### Calculated linear thermal expansion coefficient at 300 K, bulk modulus, shear modulus and Poisson's ratio of crystals of space group P-3m1

For 7 crystals of space group P-3m1, the linear thermal expansion coefficient at 300 K, bulk modulus, shear modulus and Poisson's ratio were calculated with PET-OMAD-S using UPET 0.3.1, and the results are collected below.

```
crystal	linear thermal expansion at 300 K (×10⁻⁶/K)	bulk modulus (GPa)	shear modulus (GPa)	Poisson's ratio
Ca3Tl2Cd	22	35.3	21.4	0.25
Y3Mg2Tl	16	46.6	20.2	0.31
Ti3RuOs2	7	224.3	114.0	0.28
ZnBe2Cu3	16	134.7	53.9	0.32
BaSr2Hg3	25	29.1	16.2	0.27
Sc3Ag2Ir	12	112.7	42.6	0.33
AlIn2N3	12	188.4	115.0	0.25
```

The linear thermal expansion coefficient at 300 K is largest for BaSr2Hg3, at 25 ×10⁻⁶/K, and smallest for Ti3RuOs2, at 7 ×10⁻⁶/K. In most cases, the larger the linear thermal expansion coefficient at 300 K, the lower the bulk modulus. Exceptions exist. One is ZnBe2Cu3, whose linear thermal expansion coefficient at 300 K of 16 ×10⁻⁶/K is larger than the 12 ×10⁻⁶/K of Sc3Ag2Ir, while its bulk modulus of 134.7 GPa is higher than the 112.7 GPa of Sc3Ag2Ir.